Calculated formation energy, mean nearest-neighbour distance and density of crystals that contain aluminium

We calculated the formation energy, mean nearest-neighbour distance and density for 11 crystals that contain aluminium with PBE in VASP. The results are given in the table. We obtained the mean atomic mass from the formula of each crystal, not from the calculations.

| crystal | structure | formation energy (eV/atom) | mean atomic mass (u) | mean nearest-neighbour distance (Å) | density (g/cm³) |
|---|---|---|---|---|---|
| AlGaF6 | R-3 | -3.055 | 26.3 | 1.8391 | 3.6 |
| Al2PbO4 | Ama2 | -2.509 | 46.5 | 1.8493 | 5.2 |
| Al2InN3 | Pm | -0.823 | 35.1 | 1.9453 | 4.8 |
| YAlGa2N4 | P-42m | -0.796 | 38.9 | 1.9897 | 5.0 |
| La2AlPtPb2 | Imm2 | -0.549 | 152.4 | 2.9170 | 9.0 |
| Al4As3P | P-43m | -0.518 | 45.5 | 2.4343 | 3.3 |
| CeAlNi4 | Cmmm | -0.502 | 67.0 | 2.5117 | 7.7 |
| Al2GaInP3N | Pm | -0.405 | 43.2 | 2.1854 | 3.7 |
| TiAl8CuRh2 | Cmmm | -0.357 | 44.4 | 2.5845 | 4.2 |
| YAlOs3Si | P6_3/mmc | -0.331 | 119.1 | 2.6168 | 11.8 |
| Y2Zr3Al3 | Amm2 | -0.121 | 66.6 | 2.9553 | 4.9 |

When the crystals were compared by formation energy and by mean nearest-neighbour distance, a higher formation energy was mostly matched by a larger mean nearest-neighbour distance. For Al2GaInP3N compared with La2AlPtPb2, the tendency was reversed. The formation energy was -0.405 eV/atom against -0.549 eV/atom, while the mean nearest-neighbour distance was 2.1854 Å against 2.9170 Å, so Al2GaInP3N had the higher formation energy and still the smaller mean nearest-neighbour distance.